Maximum gap near the Fermi level and maximum atomic spin moment of point defects in crystals that contain oxygen

The table below lists the maximum gap near the Fermi level and maximum atomic spin moment of 11 point defects in crystals that contain oxygen, all calculated with r2SCAN in the unnamed plane-wave code.

```
crystal	crystal structure	defect	max. gap near the Fermi level (eV)	max. spin moment of an atom (μB)
MnNiHO3	Cmc2_1	Au-doped, cell of 24 atoms	1.4	3.38
PbTiO3	P4mm	Mn-doped, cell of 40 atoms	1.6	2.46
ZrO2	P2_1/c	Zr vacancy, cell of 23 atoms	2.9	0.81
LuVO4	I4_1/a	close pair of Se dopants, cell of 24 atoms	0.9	0.77
Ba3MgTaNbO9	P3m1	Ba vacancy (site 3 of 3), cell of 29 atoms	3.0	0.39
YScSi2O7	C2	Bi-doped, cell of 33 atoms	2.9	0.35
BeTeO4	I-4	Te vacancy, cell of 29 atoms	1.7	0.31
LaLuY2O6	P3m1	Mg-doped, cell of 40 atoms	4.2	0.18
Zr3TiO8	P-43m	Bi-doped, cell of 48 atoms	1.7	0.16
CdSnO3	R-3	Bi-doped, cell of 40 atoms	0.8	0.14
ZnO	rock salt	Zn vacancy, cell of 53 atoms	1.7	0.09
```

No clear pattern connects maximum gap near the Fermi level with maximum atomic spin moment across the table.